This table gives the band gaps of 8 crystals that contain fluorine. The figures were calculated, using HSE06 within VASP 6.6.1. The crystal structures had been relaxed beforehand with a different method, PBE. The column of mean atomic masses needs no calculation, since it comes straight from the formula.

```
crystal	band gap (eV)	mean atomic mass (u)
BaSrCa4F12 (C2/m)	8.870	34
Cs4HI2F (Cmmm)	3.885	101
SbF3 (ReO3 type)	2.474	45
AlFeF5 (Immm)	4.645	25
ZnF2 (P4_2/mnm)	5.918	34
MgMn3F8 (Immm)	4.926	28
K2NiF6 (Fm-3m)	4.160	28
BaF2 (fluorite)	8.536	58
```

Of the crystals listed, BaSrCa4F12 has the largest band gap (8.870 eV) and SbF3 the smallest (2.474 eV). Across the table, the band gap does not follow the mean atomic mass in any clear way.